For 15 crystals that contain molybdenum, the shear modulus, transverse speed of sound, Poisson's ratio and formation energy given below were calculated with PBE, using the unnamed plane-wave code.

| crystal | shear modulus (GPa) | transverse speed of sound (km/s) | Poisson's ratio | formation energy (eV/atom) |
|---|---|---|---|---|
| W3MoO12 (Im-3m) | 123.4 | 4.449 | 0.270 | −2.0608 |
| Li2CuWMoO8 (P1) | 43.1 | 2.801 | 0.241 | −1.8903 |
| TiAg2MoO6 (P4/mmm) | 76.0 | 3.470 | 0.313 | −1.5804 |
| HfTiMo2C4 (C2/m) | 187.6 | 4.581 | 0.228 | −0.4927 |
| TiAl6Mo (C2/m) | 96.7 | 4.851 | 0.188 | −0.3670 |
| WMoN2 (P6_3/mmc) | 204.0 | 4.029 | 0.265 | −0.2542 |
| TiMn2Mo (Heusler) | 108.6 | 3.684 | 0.296 | −0.2168 |
| TiNbMo2 (Imm2) | 66.1 | 2.805 | 0.345 | −0.1262 |
| TiNbMo2 (Heusler) | 41.1 | 2.205 | 0.400 | −0.0881 |
| TiNbMo2 (C2/m) | 55.0 | 2.556 | 0.370 | −0.0703 |
| Ta3Mo (Fm-3m) | 64.1 | 2.059 | 0.361 | −0.0602 |
| NbMo5 (P2/m) | 107.8 | 3.311 | 0.308 | −0.0531 |
| V2Mo (cubic Laves) | 77.4 | 3.184 | 0.337 | 0.0103 |
| Hf2TiMo (Heusler) | 36.7 | 1.838 | 0.372 | 0.0479 |
| MoPb2 (P6_222) | 37.5 | 1.735 | 0.314 | 0.7242 |

A higher formation energy tends to accompany a lower transverse speed of sound, though not in every case. TiMn2Mo and Li2CuWMoO8 are one exception. TiMn2Mo has the higher formation energy of the two, −0.2168 eV/atom compared with −1.8903 eV/atom, while its transverse speed of sound, 3.684 km/s, is higher than that of Li2CuWMoO8, 2.801 km/s. Averaged over the 3 crystals that contain oxygen, the formation energy is −1.8438 eV/atom. Over the other crystals it is −0.0789 eV/atom.